Here are 6 films with (110) faces that contain oxygen, each with its mean nearest-neighbour distance and surface energy as calculated using MACE-MPA-0 in MACE 0.3.16.

```
crystal,crystal structure,film,mean nearest-neighbour distance (Å),surface energy (J/m²)
PaSO(110),half-Heusler,8.4 Å,2.3143,-1.0
Mg2SO(110),P4/mmm,9.7 Å,2.2300,-0.2
Mg3ZnO4(110),P4/mmm,10.7 Å,2.1233,0.7
SnO2(110),rutile,13.5 Å,2.0511,1.0
HfO2(110),P4_2/mnm,10.4 Å,2.0304,1.0
Si2N2O(110),Cmc2_1,4.7 Å,1.6430,1.7
```

No crystal in the table has a surface energy above that of Si2N2O(110), which comes to 1.7 J/m², and none falls below that of PaSO(110), at -1.0 J/m². The mean nearest-neighbour distance and the surface energy pull in opposite directions for most of these crystals, a larger mean nearest-neighbour distance generally coming with a lower surface energy.